# Formation energy and bulk modulus of crystals that contain magnesium

The following table contains calculated formation energy and bulk modulus for 12 crystals that contain magnesium. All calculations used SevenNet-0 and were run in SevenNet.

| crystal | formation energy (eV/atom) | bulk modulus (GPa) |
|---|---|---|
| Mg2Al3GaO8 (R-3m) | -2.8015 | 175 |
| Mg3Zn2O5 (C2/m) | -2.1811 | 156 |
| MgZnO2 (R-3m) | -2.0365 | 158 |
| Mg3MnNi8Sn4 (Pm-3m) | -0.2588 | 129 |
| Mg2TeS (P3m1) | -1.1034 | 42 |
| MgZn2Cd3O6 (P3m1) | -1.4115 | 103 |
| CsMgBr3 (R-3m) | -1.7645 | 16 |
| Mg2Ni2Sn (P4/mbm) | -0.2040 | 88 |
| Mg3Zn2CdO6 (Cm) | -1.9792 | 115 |
| MgAlGa3CdO8 (R3m) | -2.1075 | 162 |
| MgZnCd2O4 (R3m) | -1.5024 | 102 |
| MgTiO3 (R3c) | -2.9747 | 151 |

In most cases, a crystal whose bulk modulus is higher has a formation energy that is lower. The trend does not hold for Mg3MnNi8Sn4 and CsMgBr3. The bulk modulus is higher for Mg3MnNi8Sn4 (129 GPa) than for CsMgBr3 (16 GPa), but the formation energy of Mg3MnNi8Sn4, -0.2588 eV/atom, is higher than the -1.7645 eV/atom of CsMgBr3. Of the crystals listed, 8 contain oxygen. Their formation energy averages -2.1243 eV/atom, whereas the remaining crystals average -0.8327 eV/atom. Across the table, the formation energy is highest for Mg2Ni2Sn (-0.2040 eV/atom) and lowest for MgTiO3 (-2.9747 eV/atom).